Point defects in crystals that contain magnesium compared by defect formation energy and gap between filled and empty levels

For this exercise we calculated the defect formation energy and gap between filled and empty levels of 9 point defects in crystals that contain magnesium with PBEsol, using CP2K, and collected the results in the table.

```
crystal,crystal structure,defect,defect formation energy (eV),gap between filled and empty levels (eV)
MgAlGaSe4,I-4,"Mg interstitial, cell of 36 atoms",1.3,0.0
Mg5CdO6,C2/m,"Mg vacancy (site 1 of 3), cell of 23 atoms",7.7,0.0
Mg2Al3InO8,R-3m,"Al vacancy, cell of 27 atoms",11.8,0.0
MgZn6Te7,R3m,"Zn vacancy (site 2 of 6), cell of 41 atoms",2.0,0.0
BaSrMgTeO6,F-43m,"Mg interstitial, cell of 41 atoms",2.5,1.1
Mg5ZnO6,Cmmm,"O vacancy (site 4 of 4), cell of 23 atoms",5.5,1.5
MgZnCd2S4,Pm,"S interstitial, −1.2% biaxial strain in the (001) plane, cell of 33 atoms",1.0,1.6
MgZnSe2,R3m,"Se vacancy (next to 3 Mg and 1 Zn), cell of 27 atoms",3.1,1.7
MgZnO2,R-3m,"O vacancy, cell of 63 atoms",5.1,1.8
```

The 5 crystals that contain zinc have a mean gap between filled and empty levels of 1.3 eV, the others one of 0.3 eV. Knowing the gap between filled and empty levels of a crystal here tells us little about its defect formation energy. The defect energies are for neutral defects, with atoms exchanged with the pure elements.